Data memo: band gaps of crystals of space group P4/m

Scope: 7 crystals of space group P4/m. Quantities: band gaps. Method: PBE, run in CP2K. Structures: relaxed in advance with PBEsol, not with the method used for these values. Unlike the other columns, the mean atomic mass is fixed by the formula alone.

\begin{tabular}{lrr}
\hline
crystal & band gap (eV) & mean atomic mass (u) \\
\hline
Li2NbSbO6 & 1.4 & 32 \\
Sc8AlInN10 & 0.6 & 32 \\
ReWS6 & 0.0 & 70 \\
Sr4Zr3HfO12 & 3.8 & 50 \\
HfCd2SnO6 & 1.1 & 62 \\
Li2ZrWO6 & 2.2 & 38 \\
Li2NbBiO6 & 0.0 & 41 \\
\hline
\end{tabular}

The band gap does not follow the mean atomic mass in any clear way here.

PBE usually gives band gaps smaller than measured values.